Here are calculated effective hole mass, effective electron mass and band gap for 6 crystals that contain antimony. The calculations were done with PBE+D4 in CP2K. Structure relaxation was done earlier with PBEsol, and I kept those structures here. The mean atomic mass needs no calculation and follows directly from each formula.

```
crystal         structure  hole mass (mₑ)  mean atomic mass (u)  electron mass (mₑ)  band gap (eV)
BiSbS3                 Cc           0.657                  85.4               0.396           0.52
Al4BSbAs4            Imm2           0.222                  54.0               0.340           1.05
Sr4Sb2O            I4/mmm           0.249                  87.1               0.175           0.89
Al5Ga2InSb2As6         Pm           0.292                  67.6               0.071           0.60
Al4Ga4SbAs7            Pm           0.144                  64.6               0.060           0.42
Al2Ga3Sb5             R3m           0.076                  87.2               0.035           0.42
```

Of all entries, BiSbS3 has the largest effective hole mass, at 0.657 mₑ, and Al2Ga3Sb5 has the smallest, at 0.076 mₑ. I see a general tendency for a larger effective electron mass to go with a larger effective hole mass.

One exception is Al4BSbAs4: its effective electron mass is larger than that of Al5Ga2InSb2As6 (0.340 mₑ against 0.071 mₑ), yet its effective hole mass is smaller (0.222 mₑ against 0.292 mₑ). For the crystals that contain gallium, 3 in all, the effective hole mass averages 0.171 mₑ. For the remaining ones it averages 0.376 mₑ.

Band gaps calculated with PBE+D4 are usually smaller than measured ones.